Computed density of states near the Fermi level and distance to the site's neighbours for point defects in crystals that contain hafnium

This brief records the density of states near the Fermi level and distance to the site's neighbours calculated for 14 point defects in crystals that contain hafnium. All values came from PBE calculations run in VASP.

| crystal | crystal structure | defect | DOS within 0.4 eV of the Fermi level (states/eV per atom) | mean distance to neighbours (Å) |
|---|---|---|---|---|
| Hf2Ti3C5 | R-3m | 16.7% W | 0.2 | 2.201 |
| ZrHf2N2 | R-3m | 14.3% Ti | 0.4 | 2.250 |
| Hf2Ti3CN4 | R3m | 16.7% Zr | 0.4 | 2.262 |
| Hf3N2 | R-3m | Zr-doped, cell of 35 atoms | 0.4 | 2.319 |
| ZrHfC2 | P4/mmm | 25% O | 0.2 | 2.358 |
| HfTiC | R3m | 25% P, +0.5% biaxial strain in the (0001) plane | 0.7 | 2.394 |
| HfFe2 | cubic Laves | 25% Mn | 0.9 | 2.480 |
| Hf2S | P6_3/mmc | P-doped, cell of 24 atoms | 0.4 | 2.623 |
| Hf2Al3Cu | R-3m | Cd-doped, cell of 24 atoms | 0.7 | 2.673 |
| HfTi3Si4 | Pm | Zr-doped, cell of 32 atoms | 0.4 | 2.714 |
| HfCo2Si2 | I4/mmm | Sc-doped, −1.5% biaxial strain in the (001) plane, cell of 25 atoms | 0.5 | 2.952 |
| HfTeS | – | 25% Bi, sheet | 0.3 | 3.087 |
| HfCdAu2Sn2 | R3m | Sb-doped, cell of 24 atoms | 0.3 | 3.157 |
| Hf5Al2C3 | R-3m | Cd-doped, cell of 30 atoms | 0.3 | 3.182 |

Sorting by the density of states near the Fermi level did not bring the distance to the site's neighbours into any clear order here. The 3 crystals that contain nitrogen had a mean distance to the site's neighbours of 2.277 Å. The others had a mean of 2.711 Å.